### Density, refractive index, band gap and volume per atom of crystals that contain chlorine

The following values of the density, refractive index, band gap and volume per atom refer to 10 crystals that contain chlorine and were obtained from PBEsol calculations performed with the unnamed plane-wave code.

```
crystal        structure  density (g/cm³)  long-wavelength refractive index  band gap (eV)  volume per atom (Å³)
Li4Cl3F            Pm-3m            2.179                              1.68          5.736                  14.6
Na2LiSc3N3Cl3         Cm            3.032                              2.21          3.425                  15.3
LiCl           rock salt            2.168                              1.75          6.346                  16.2
LaClO             P4/nmm            5.570                              2.12          3.920                  18.9
Ca4Cl5F3              Pm            2.844                              1.76          4.756                  19.2
KAg2Cl3             Immm            4.345                              2.03          1.458                  23.0
Cs4Sn4BrCl11          Pm            3.904                              1.96          2.943                  31.4
SrCl2               Pnnm            2.698                              1.63          5.263                  32.5
Cs4Sn4Br5Cl7          Pm            4.155                              2.00          2.728                  33.1
CsPbCl3              R3m            4.181                              2.01          1.835                  35.5
```

Crystals with a larger band gap tend, on the whole, to have a lower density. LaClO and Cs4Sn4Br5Cl7 illustrate that the relation is not strict: LaClO has the larger band gap of the two (3.920 eV against 2.728 eV), yet the higher density (5.570 g/cm³ against 4.155 g/cm³). At the upper end of the density values stands LaClO, with 5.570 g/cm³. At the lower end stands LiCl, with 2.168 g/cm³. For the subset of 3 crystals that contain lithium, the average density amounts to 2.460 g/cm³, whereas the other crystals give an average of 3.957 g/cm³.

These results do not indicate whether every crystal listed can be prepared. Some of them have not been made and exist only in calculations.